Mean nearest-neighbour distance and density in crystals of four elements

Below are mean nearest-neighbour distance and density for 7 crystals of four elements. The values come from SevenNet-0 calculations run in SevenNet 0.13.0. The mean atomic mass is not a calculated result. It follows from the formula.

```
crystal      structure  mean nearest-neighbour distance (Å)  density (g/cm³)  mean atomic mass (u)
Ba3BPO7         P6_3mc                                 1.79            4.649                 47.15
Y2HfTiC8          Pmmm                                 1.87            6.935                 41.69
Li2CuW2O8          P-1                                 1.91            6.431                 44.08
GdY3Sc4O12          Pm                                 2.14            5.229                 39.79
Ba2ZnMoO6        Fm-3m                                 2.17            6.338                 53.20
La2HfFeS6        Fm-3m                                 2.47            5.711                 70.45
Sc2GeTe2Se2       Pmm2                                 2.75            5.088                 82.24
```

Sorting by mean atomic mass brings out a trend. A higher mean atomic mass generally means a larger mean nearest-neighbour distance. Against the trend, Ba3BPO7 has a higher mean atomic mass than GdY3Sc4O12, 47.15 u against 39.79 u, and a mean nearest-neighbour distance that is smaller, 1.79 Å against 2.14 Å. 2.75 Å for Sc2GeTe2Se2 is the largest mean nearest-neighbour distance listed. The smallest is 1.79 Å, for Ba3BPO7.